Here we look at 11 crystals of space group I-42d. Their mean nearest-neighbour distance and minimum optical phonon frequency, as listed below, are results of calculations with r2SCAN, performed in the unnamed plane-wave code. The column of mean atomic masses requires no calculation of this kind, since it is determined by the formula alone.

```
crystal  mean nearest-neighbour distance (Å)  min. optical phonon at Γ (cm⁻¹)  mean atomic mass (u)
Hg2TeSe                                2.728                             14.1                   152
AgBSe2                                 2.230                             27.2                    69
GePbAs2                                2.576                             38.1                   107
ZrSe2                                  2.539                             48.7                    83
MgCdSe2                                2.594                             53.6                    74
AlCuTe2                                2.597                             61.2                    86
AlCuSe2                                2.408                             64.6                    62
Mg2TeSe                                2.640                             67.6                    64
AlCuS2                                 2.274                             82.3                    39
BeSnAs2                                2.363                             83.8                    69
NaInS2                                 2.546                             86.2                    50
```

Of the crystals in the table, NaInS2 has the highest minimum optical phonon frequency, 86.2 cm⁻¹, and Hg2TeSe has the lowest, 14.1 cm⁻¹. In most cases, a crystal whose mean atomic mass is higher has a minimum optical phonon frequency that is lower. The trend does not hold for AlCuTe2 and AgBSe2. Although the mean atomic mass of AlCuTe2 is higher (86 u compared with 69 u), its minimum optical phonon frequency of 61.2 cm⁻¹ is higher than the 27.2 cm⁻¹ of AgBSe2. In the series AlCuS2 82.3 cm⁻¹, AlCuSe2 64.6 cm⁻¹, AlCuTe2 61.2 cm⁻¹, a single element is replaced by the next one down its group, and each replacement lowers the minimum optical phonon frequency. It is useful to divide the table into two groups. For the 6 crystals that contain selenium, the mean minimum optical phonon frequency is 46.0 cm⁻¹. For the other crystals it is 70.3 cm⁻¹.